We calculated the volume per atom, formation energy and density of 17 crystals of space group I-4m2 with r2SCAN, using the unnamed code, and collected the results in the table below. The mean atomic mass needs no calculation of this kind, since the formula fixes it.

| crystal | volume per atom (Å³) | formation energy (eV/atom) | mean atomic mass (u) | density (g/cm³) |
|---|---|---|---|---|
| GaIn2Bi3 | 36.35 | -0.050 | 154.38 | 7.1 |
| NaTlTe2 | 32.21 | -0.370 | 120.64 | 6.2 |
| BaCuIrAs2 | 21.51 | -0.614 | 108.59 | 8.4 |
| La2Ga5In5Pt | 23.57 | -0.473 | 107.36 | 7.6 |
| ZnGaCuIr | 13.29 | -0.264 | 97.72 | 12.2 |
| La2Ga5In5Co | 22.97 | -0.329 | 96.88 | 7.0 |
| ZrTi2WGe4 | 17.84 | -0.252 | 82.66 | 7.7 |
| In2CuPSe2 | 24.98 | -0.494 | 80.35 | 5.3 |
| GeAs2Te2S2 | 24.55 | 0.127 | 77.40 | 5.2 |
| YNbSiGeSe8 | 25.80 | -0.709 | 76.19 | 4.9 |
| SrZnCuGe2 | 19.17 | -0.427 | 72.36 | 6.3 |
| GeSb2S4 | 23.06 | -0.156 | 63.48 | 4.6 |
| Zn5TeS4 | 21.20 | -0.871 | 58.27 | 4.6 |
| Sc3Ta2N3O4 | 12.35 | -2.203 | 50.23 | 6.8 |
| YNbSiGeO8 | 11.47 | -2.847 | 34.21 | 5.0 |
| Si12SnC3 | 16.82 | 0.349 | 30.74 | 3.0 |
| NbSi4C5 | 11.13 | -0.127 | 26.53 | 4.0 |

The volume per atom and the formation energy appear unrelated in this table, at least in any clear way. Among the 3 crystals that contain niobium, the mean formation energy comes to -1.228 eV/atom. The other crystals reach a mean of -0.430 eV/atom. For the formation energy, the range runs from -2.847 eV/atom for YNbSiGeO8 up to 0.349 eV/atom for Si12SnC3.

Keep in mind that these calculations say nothing about whether each crystal can actually be made. Some are known only on paper.